Below you will find 7 zinc-doped crystals with their substitution energy, change in volume per atom and distance to the site's neighbours, all of them computed with PET-OMAD-S in UPET.

| crystal | crystal structure | defect | substitution energy (eV) | change in volume (%) | mean distance to neighbours (Å) |
|---|---|---|---|---|---|
| CuInS2 | P-4m2 | Zn-doped, cell of 32 atoms | -0.2 | -1.792 | 2.334 |
| Li11Mg | P-6m2 | Zn-doped, cell of 48 atoms | -0.1 | -2.070 | 2.959 |
| La3Al11 | Immm | Zn-doped, cell of 28 atoms | 0.1 | -0.219 | 3.038 |
| AlNi | CsCl type | Zn-doped, cell of 32 atoms | 0.7 | -0.137 | 2.499 |
| AlGa2P3 | P3m1 | Zn-doped, cell of 24 atoms | 0.9 | -0.176 | 2.339 |
| NiPdSi | P-62m | Zn-doped, cell of 27 atoms | 1.7 | 0.673 | 2.421 |
| GaIn3N4 | P-43m | Zn-doped, cell of 32 atoms | 1.9 | 0.400 | 2.048 |

On the whole, the change in volume per atom tends to be larger where the substitution energy is higher. Zn-doped Li11Mg and Zn-doped CuInS2 go against this. The substitution energy of Zn-doped Li11Mg is higher (-0.1 eV against -0.2 eV), but its change in volume per atom is smaller than that of Zn-doped CuInS2 (-2.070 % against -1.792 %).

The defects are neutral, and their energies are for atoms exchanged with the pure elements.